Crystals of space group Pm-3n: calculated density and lattice parameter a

The density and lattice parameter a of 18 crystals of space group Pm-3n were calculated with MACE-MPA-0, using MACE, and are collected in the table. Unlike the other quantities, the mean atomic mass is obtained from the formula rather than from the calculations.

```
crystal	mean atomic mass (u)	density (g/cm³)	a (Å)
MgO	20.2	2.25	5.6311
Ti	47.9	4.60	5.1693
V3Co	52.9	7.11	4.6249
VGa3	65.0	6.94	4.9931
V3Sn	67.9	7.37	4.9636
Nb3Al	76.4	7.19	5.2066
Mo3Si	79.0	8.78	4.9257
V3Ir	86.3	10.67	4.7535
Nb3Sn	99.4	8.68	5.3385
Nb3Sb	100.1	8.83	5.3198
Zr3Au	117.7	9.48	5.4835
Nb3Ir	117.7	11.26	5.1793
Zr3Hg	118.6	9.24	5.5456
Nb3Pb	121.5	10.42	5.3696
Ta3Ge	153.9	15.34	5.1078
GaW3	155.3	16.54	4.9967
Ta3Sn	165.4	14.78	5.2977
W	183.8	18.88	5.0571
```

MgO has the largest lattice parameter a in the table (5.6311 Å), and V3Co the smallest lattice parameter a (4.6249 Å). The table reveals no consistent connection between lattice parameter a and mean atomic mass. With almost equal lattice parameter a, 5.1693 Å for Ti and 5.1793 Å for Nb3Ir, the two crystals still differ markedly in mean atomic mass, at 47.9 u and 117.7 u.